For each of 14 crystals of space group C2 that contain oxygen, the table gives the band gap and mean nearest-neighbour distance as calculated with PBEsol in the unnamed code.

| crystal | band gap (eV) | mean nearest-neighbour distance (Å) |
|---|---|---|
| Li4HfCO6 | 4.33 | 1.692 |
| TiSi2O6 | 4.31 | 1.645 |
| Ti3GeO8 | 3.55 | 1.775 |
| Ti3SiO8 | 3.47 | 1.726 |
| Na8TiSn3O12 | 2.84 | 2.137 |
| TiC3O8 | 2.62 | 1.411 |
| Y2ScCu2AgO6 | 2.50 | 1.954 |
| LiTaP3HO10 | 0.28 | 1.543 |
| YTiTa2O8 | 0.00 | 1.955 |
| V6O7F5 | 0.00 | 1.912 |
| Sr3Cu2PbO6 | 0.00 | 2.122 |
| LiVP3HO10 | 0.00 | 1.526 |
| Nb6Si2CO3 | 0.00 | 2.264 |
| LiNbP3HO10 | 0.00 | 1.539 |

Averaged over the 3 crystals that contain phosphorus, the band gap is 0.09 eV. The remaining crystals average 2.15 eV. The data show no evident relation between the band gap and the mean nearest-neighbour distance.